We calculated the lattice parameter a, minimum optical phonon frequency and density of 9 crystals of space group R3m that contain selenium. The method was r2SCAN+rVV10. The program was the unnamed code. The results are collected in the table below. Note the mean atomic mass in the table. It depends only on the formula and is not a calculation result.

| crystal | mean atomic mass (u) | a (Å) | min. optical phonon at Γ (cm⁻¹) | density (g/cm³) |
|---|---|---|---|---|
| Hg2TeSe | 151.9 | 4.485 | 14.59 | 7.92 |
| Cd2TeSe | 107.8 | 4.462 | 28.34 | 5.70 |
| Sc2GeSe4 | 68.3 | 3.810 | 29.45 | 4.63 |
| GeBi2Se4 | 115.2 | 4.057 | 33.93 | 6.89 |
| GeSb2Se4 | 90.3 | 3.985 | 36.80 | 5.78 |
| InSe | 96.9 | 4.019 | 40.42 | 5.47 |
| Ga2TeSe | 86.5 | 3.922 | 52.83 | 5.23 |
| MoSe2 | 84.6 | 3.308 | 170.20 | 6.81 |
| WSe2 | 113.9 | 3.302 | 176.36 | 9.13 |

Let us start with the minimum optical phonon frequency. WSe2 has the highest minimum optical phonon frequency in the table, at 176.36 cm⁻¹. Hg2TeSe has the lowest, at 14.59 cm⁻¹. Now compare the minimum optical phonon frequency with the lattice parameter a. Crystals with a higher minimum optical phonon frequency mostly have a smaller lattice parameter a. This is a tendency, not a strict rule. Not every crystal follows this trend. Compare InSe with Sc2GeSe4. InSe has the higher minimum optical phonon frequency of the two, 40.42 cm⁻¹ against 29.45 cm⁻¹. Yet its lattice parameter a is larger, 4.019 Å against 3.810 Å.